Listed: 15 films with (100) faces, with their minimum direct gap and ionisation energy from PBEsol calculations in Quantum ESPRESSO.

```
crystal	crystal structure	film	minimum direct gap (eV)	ionisation energy (eV)
Al3In2As5(100)	I-4m2	4.1 Å	1.6	5.309
In5SbAs4(100)	I-4m2	6.6 Å	0.7	4.704
Ga2InP3(100)	Imm2	7.9 Å	1.3	5.312
SrCdSbF(100)	P4/nmm	4.4 Å	0.4	3.652
CsHF2(100)	I4/mcm	15.3 Å	6.4	7.522
Mg2Sn3O8(100)	C2/m	4.9 Å	2.9	6.076
Mg2Ge3O8(100)	–	10 Å, Mg at the surface	3.5	5.536
MgZn3S4(100)	Pmn2_1	7.7 Å	2.8	6.219
HfO2(100)	rutile	9.6 Å	4.4	7.720
SiO2(100)	P2_1	8.7 Å	5.3	8.276
GaIn2As3(100)	I-4m2	4.2 Å	1.1	5.057
Si2Sn(100)	I4_1/amd	6.1 Å, H-capped	0.8	4.484
In2SeS(100)	Pmn2_1	8.1 Å	1.2	5.452
NbGaO4(100)	I-4m2	7.6 Å	3.2	7.246
Ga5Sb3AsP(100)	–	8 Å, P at the surface	0.8	4.781
```

Of all entries, CsHF2(100) has the largest minimum direct gap and SrCdSbF(100) the smallest: 6.4 eV and 0.4 eV. The minimum direct gap tends to be larger where the ionisation energy is higher. This does not hold for MgZn3S4(100) and Mg2Ge3O8(100). The ionisation energy of MgZn3S4(100), 6.219 eV, exceeds the 5.536 eV of Mg2Ge3O8(100), but the minimum direct gap of MgZn3S4(100) is smaller: 2.8 eV against 3.5 eV. Average minimum direct gap of the 3 crystals that contain antimony: 0.6 eV. Of the others: 2.9 eV.